# Point defects in crystals that contain sulfur: gap between filled and empty levels and defect formation energy

Below are the gap between filled and empty levels and defect formation energy for 10 point defects in crystals that contain sulfur, calculated with PBE as implemented in GPAW 26.7.0.

```
crystal    crystal structure                                               defect  gap between filled and empty levels (eV)  defect formation energy (eV)
Zn5Se2S3                 R3m     S-on-Se antisite (site 1 of 2), cell of 30 atoms                                       1.4                         −0.26
MgGeSeS                  R3m                         Ge vacancy, cell of 27 atoms                                       0.0                          0.73
CdHgSeS                  R3m                  Hg-on-Cd antisite, cell of 28 atoms                                       0.0                          0.82
FeS2                    Pnnm                         Fe vacancy, cell of 23 atoms                                       0.0                          1.25
ZnCdSeS                   Cm                    Zn interstitial, cell of 37 atoms                                       0.1                          1.91
ZnHgS2                  P3m1                         Hg vacancy, cell of 35 atoms                                       0.0                          2.22
MgCdS2                  P3m1  S vacancy (next to 3 Cd and 1 Mg), cell of 35 atoms                                       1.9                          2.69
Zr2TeSeS2                  –     S vacancy (site 2 of 2), sheet, cell of 35 atoms                                       0.0                          3.10
GeS2                   I-42d                   S-on-Ge antisite, cell of 24 atoms                                       0.9                          3.73
WS2                        –             W-on-S antisite, sheet, cell of 36 atoms                                       0.2                          9.24
```

Sorting by gap between filled and empty levels tells little about the defect formation energy here, as the two do not appear to be related.